Films with (10-10) faces, with calculated density of states near the Fermi level and work function

Each row of the table is one of 10 films with (10-10) faces, and the columns give its density of states near the Fermi level and work function. The numbers were calculated in GPAW 26.7.0 with r2SCAN. The crystal structures were relaxed beforehand with a different method, PBE.

| crystal | crystal structure | film | DOS within 0.2 eV of the Fermi level (states/eV per atom) | work function (eV) |
|---|---|---|---|---|
| Ta2N(10-10) | CdI2 type | 5.4 Å | 0.911 | 4.16 |
| Mo4AsC3(10-10) | – | 10 Å, As at the surface | 0.562 | 5.01 |
| WN(10-10) | – | 8 Å, W at the surface | 0.469 | 4.36 |
| YAuSn(10-10) | – | 8 Å, Sn at the surface | 0.437 | 4.57 |
| AuSn(10-10) | NiAs type | 15.3 Å | 0.415 | 4.31 |
| ZnPtSn2(10-10) | P-3m1 | 15.2 Å | 0.390 | 4.41 |
| TaN(10-10) | P-62m | 6.0 Å | 0.378 | 3.56 |
| Al2Si(10-10) | CdI2 type | 22.2 Å | 0.367 | 4.26 |
| GaSe(10-10) | NiAs type | 16.3 Å | 0.275 | 4.94 |
| HfTa2C3(10-10) | P-3m1 | 11.1 Å | 0.269 | 4.52 |

The highest density of states near the Fermi level here is that of Ta2N(10-10), 0.911 states/eV per atom, and the lowest is that of HfTa2C3(10-10), 0.269 states/eV per atom. We see no clear connection between the work function and the density of states near the Fermi level of these crystals. On average, the density of states near the Fermi level is 0.586 states/eV per atom for the 3 crystals that contain nitrogen, and 0.388 states/eV per atom for the rest.